Calculations with rev-vdW-DF2, performed in Quantum ESPRESSO, provide the band gaps of the 10 crystals of space group Fmm2 that contain nitrogen gathered in the following table. Note that the mean atomic mass is determined by the composition, not by the calculations.

\begin{tabular}{lrr}
\hline
crystal & mean atomic mass (u) & band gap (eV) \\
\hline
In2B3N5 & 33.21 & 1.851 \\
GaN & 41.87 & 0.745 \\
B8PN7 & 13.47 & 2.095 \\
B8AsN7 & 16.22 & 1.784 \\
ScB2N3 & 18.10 & 0.662 \\
Al2B3N5 & 15.64 & 2.549 \\
B8SbN7 & 19.14 & 0.695 \\
B2SbN3 & 30.90 & 0.000 \\
B3Sb2N5 & 34.60 & 0.000 \\
BN & 12.41 & 3.389 \\
\hline
\end{tabular}

In most cases, a crystal with a larger band gap than another has a lower mean atomic mass. Among the departures from this tendency is In2B3N5. Its band gap of 1.851 eV exceeds the 0.662 eV of ScB2N3, whereas its mean atomic mass (33.21 u) is higher than the 18.10 u found for ScB2N3. Likewise, GaN has a larger band gap than B2SbN3 (0.745 eV and 0.000 eV, respectively), but the mean atomic mass of GaN is higher: 41.87 u, compared with 30.90 u for B2SbN3. The 3 crystals that contain antimony have a mean band gap of 0.232 eV, compared with 1.868 eV for the rest. The series B8PN7 2.095 eV, B8AsN7 1.784 eV, B8SbN7 0.695 eV shows the band gap falling at every step as one element descends its group.